**Crystals of space group Cmm2 that contain silicon: formation energy and density**

This table contains calculated formation energy and density for 13 crystals of space group Cmm2 that contain silicon. Method: PBEsol. Program: VASP.

<table>
<tr><th>crystal</th><th>formation energy (eV/atom)</th><th>density (g/cm³)</th></tr>
<tr><td>Si5Sn2Pb</td><td>0.23</td><td>4.8</td></tr>
<tr><td>Zr2TiTa5Si4</td><td>−0.67</td><td>10.5</td></tr>
<tr><td>HfSiSn2O8</td><td>−2.42</td><td>7.1</td></tr>
<tr><td>SiGeSn2Se8</td><td>−0.08</td><td>5.4</td></tr>
<tr><td>ZrCo5NiSi6</td><td>−0.69</td><td>6.7</td></tr>
<tr><td>ZrSiGe2O8</td><td>−2.36</td><td>5.5</td></tr>
<tr><td>Ta2WMoSi8</td><td>−0.51</td><td>8.6</td></tr>
<tr><td>TaNbW2Si8</td><td>−0.50</td><td>8.6</td></tr>
<tr><td>Zr2TiSiO8</td><td>−3.15</td><td>4.9</td></tr>
<tr><td>Hf2WMoSi8</td><td>−0.46</td><td>8.2</td></tr>
<tr><td>Zr2Ta5NbSi4</td><td>−0.65</td><td>10.8</td></tr>
<tr><td>ZrSiSn2O8</td><td>−2.37</td><td>6.0</td></tr>
<tr><td>TiSiSn2O8</td><td>−2.31</td><td>5.8</td></tr>
</table>

The formation energy is highest for Si5Sn2Pb (0.23 eV/atom) and lowest for Zr2TiSiO8 (−3.15 eV/atom). The data give no consistent trend of density with formation energy. Mean formation energy: −2.52 eV/atom for the 5 crystals that contain oxygen, −0.42 eV/atom for the rest.